**Crystals of space group R-3c: formation energy and band gap**

For 7 crystals of space group R-3c we calculated the formation energy and band gap with r2SCAN, using GPAW 26.7.0, and the results are collected in the following table. The mean atomic mass in the table is not a result of the calculations. It follows directly from the formula.

```
crystal  formation energy (eV/atom)  band gap (eV)  mean atomic mass (u)
Hf3O                        -1.4689           0.00                 137.9
Zr3O                        -1.5398           0.00                  72.4
Fe2Se3                      -0.1258           0.00                  69.7
Zr3N2                       -1.5956           0.00                  60.3
LaAgO3                      -1.8598           0.00                  59.0
Fe2S3                       -0.3673           0.00                  41.6
Fe2O3                       -1.5074           0.33                  31.9
```

In this table the mean atomic mass and the formation energy are not related in any clear way. The mean formation energy is -0.6668 eV/atom for the 3 crystals that contain iron and -1.6160 eV/atom for those that do not.